For 12 crystals of space group Amm2, transverse speed of sound, density and Young's modulus were calculated with GFN1-xTB using tblite and are tabulated below.

| crystal | transverse speed of sound (km/s) | density (g/cm³) | Young's modulus (GPa) |
|---|---|---|---|
| Al4AsP3 | 3.658 | 2.7 | 92 |
| Si7Sn | 3.724 | 2.8 | 102 |
| Al10GaInAs12 | 2.447 | 4.2 | 67 |
| Al2Ga2SbP3 | 3.004 | 3.7 | 86 |
| RhRu11 | 3.354 | 11.9 | 333 |
| Al4SbP3 | 3.256 | 3.0 | 84 |
| B4BiP3 | 4.483 | 5.2 | 250 |
| B8SbAsP6 | 5.687 | 3.9 | 295 |
| Al4As3P | 2.945 | 3.5 | 80 |
| Si5Ge2Sn | 3.058 | 3.6 | 87 |
| ZrSi3C4 | 4.319 | 3.7 | 184 |
| TiSi3C4 | 5.387 | 3.3 | 245 |

- A higher transverse speed of sound tends to go with a higher Young's modulus, with some exceptions.
- The trend does not hold for ZrSi3C4 and RhRu11. ZrSi3C4 has the higher transverse speed of sound, 4.319 km/s against 3.354 km/s, but its Young's modulus is lower, 184 GPa against 333 GPa.
- The 5 crystals that contain aluminium have a mean transverse speed of sound of 3.062 km/s, the others one of 4.287 km/s.
- At 5.687 km/s, the transverse speed of sound of B8SbAsP6 is the highest transverse speed of sound in the table. At 2.447 km/s, that of Al10GaInAs12 is the lowest transverse speed of sound.